These are calculated values, not measured ones: outward shift of the neighbours and maximum shift of a host atom for 15 point defects in crystals that contain silicon, computed with PBEsol using GPAW.

| crystal | crystal structure | defect | mean outward shift of neighbours (Å) | max. shift of a host atom (Å) |
|---|---|---|---|---|
| Si11Ge | P3m1 | Si vacancy (site 3 of 11), cell of 47 atoms | −0.282 | 0.59 |
| Si2CO6 | C2 | O vacancy (site 3 of 3), cell of 35 atoms | −0.251 | 0.36 |
| Si5Ge | C2/m | Si vacancy (site 1 of 3), cell of 35 atoms | −0.237 | 0.50 |
| Si5Ge3 | Amm2 | Si vacancy (next to 2 Ge and 2 Si), cell of 31 atoms | −0.208 | 0.33 |
| Si3Ge4Sn3 | Cm | Ge-on-Sn antisite (site 2 of 3), cell of 30 atoms | −0.130 | 0.13 |
| Si3N4 | P6_3/m | N vacancy (site 1 of 2), cell of 27 atoms | −0.110 | 0.22 |
| Si3Ge3N8 | C2 | N vacancy (site 4 of 4), cell of 27 atoms | −0.064 | 0.16 |
| Li15Si4 | I-43d | Li vacancy (13-fold site), cell of 37 atoms | −0.050 | 0.41 |
| GeSiC2 | P3m1 | C vacancy (next to 4 Ge), cell of 31 atoms | −0.032 | 0.06 |
| TiSi | Cmmm | Si-on-Ti antisite, cell of 32 atoms | −0.026 | 0.21 |
| CoSi | P2_13 | Co-on-Si antisite, cell of 32 atoms | 0.001 | 0.10 |
| WSi2 | I4/mmm | W-on-Si antisite, cell of 27 atoms | 0.016 | 0.04 |
| SiC | P6_3mc | C vacancy (site 1 of 3), cell of 47 atoms | 0.032 | 0.06 |
| Si2Ge | Imm2 | Ge-on-Si antisite (next to 4 Si), cell of 30 atoms | 0.039 | 0.04 |
| SiSnC2 | P3m1 | Sn vacancy (site 2 of 2), cell of 31 atoms | 0.061 | 0.08 |

There is a tendency for the maximum shift of a host atom to be smaller where the outward shift of the neighbours is larger. The Li vacancy in Li15Si4 has a larger outward shift of the neighbours than the Ge-on-Sn antisite in Si3Ge4Sn3 (−0.050 Å vs. −0.130 Å), yet the maximum shift of a host atom of the Li vacancy in Li15Si4 is larger: 0.41 Å vs. 0.13 Å. The Si vacancy in Si11Ge sits at the low end with an outward shift of the neighbours of −0.282 Å, and the Sn vacancy in SiSnC2 at the high end with 0.061 Å.